## Results for crystals that contain lead: formation energy, mean nearest-neighbour distance and density

For 12 crystals that contain lead, the formation energy, mean nearest-neighbour distance and density were computed at the r2SCAN level in VASP and are listed here. We did not compute the mean atomic mass. It was obtained from the chemical formula.

```json
[
  {"crystal": "Hg4PbTe4Se (R3m)", "formation energy (eV/atom)": -0.196, "mean atomic mass (u)": 159.9, "mean nearest-neighbour distance (Å)": 2.827, "density (g/cm³)": 7.276},
  {"crystal": "TlPbI3 (Pnma)", "formation energy (eV/atom)": -0.908, "mean atomic mass (u)": 158.5, "mean nearest-neighbour distance (Å)": 3.278, "density (g/cm³)": 6.290},
  {"crystal": "AgPbI3 (Cmcm)", "formation energy (eV/atom)": -0.632, "mean atomic mass (u)": 139.2, "mean nearest-neighbour distance (Å)": 3.116, "density (g/cm³)": 6.264},
  {"crystal": "Hg3Pb3Se4S2 (P4mm)", "formation energy (eV/atom)": -0.348, "mean atomic mass (u)": 133.6, "mean nearest-neighbour distance (Å)": 2.803, "density (g/cm³)": 8.571},
  {"crystal": "CdSn2Pb3Se6 (Cmmm)", "formation energy (eV/atom)": -0.571, "mean atomic mass (u)": 120.4, "mean nearest-neighbour distance (Å)": 2.927, "density (g/cm³)": 7.198},
  {"crystal": "Sn8Pb2Te5Se5 (Cm)", "formation energy (eV/atom)": -0.385, "mean atomic mass (u)": 119.8, "mean nearest-neighbour distance (Å)": 2.932, "density (g/cm³)": 6.415},
  {"crystal": "GePb4C3 (P-4m2)", "formation energy (eV/atom)": 1.177, "mean atomic mass (u)": 117.2, "mean nearest-neighbour distance (Å)": 2.380, "density (g/cm³)": 8.918},
  {"crystal": "MgPbTeSe (R3m)", "formation energy (eV/atom)": -0.860, "mean atomic mass (u)": 109.5, "mean nearest-neighbour distance (Å)": 2.937, "density (g/cm³)": 6.563},
  {"crystal": "MgPb3S4 (R-3m)", "formation energy (eV/atom)": -0.873, "mean atomic mass (u)": 96.8, "mean nearest-neighbour distance (Å)": 2.864, "density (g/cm³)": 6.605},
  {"crystal": "SrPb3O4 (Pm-3m)", "formation energy (eV/atom)": -1.572, "mean atomic mass (u)": 96.7, "mean nearest-neighbour distance (Å)": 2.602, "density (g/cm³)": 9.115},
  {"crystal": "Na2InPb (F-43m)", "formation energy (eV/atom)": -0.187, "mean atomic mass (u)": 92.0, "mean nearest-neighbour distance (Å)": 3.281, "density (g/cm³)": 5.619},
  {"crystal": "Ag2GePbO4 (Ama2)", "formation energy (eV/atom)": -1.057, "mean atomic mass (u)": 69.9, "mean nearest-neighbour distance (Å)": 1.974, "density (g/cm³)": 7.710}
]
```

The mean nearest-neighbour distance was largest for Na2InPb (3.281 Å) and smallest for Ag2GePbO4 (1.974 Å). As a tendency, a higher density went with a smaller mean nearest-neighbour distance in this table. An exception to this was found in SrPb3O4 compared with Ag2GePbO4: 9.115 g/cm³ against 7.710 g/cm³ for the density, which is higher for SrPb3O4, but 2.602 Å against 1.974 Å for the mean nearest-neighbour distance, which is larger for SrPb3O4.

Some of these crystals exist only on paper, and calculations of this kind do not tell whether they can be made.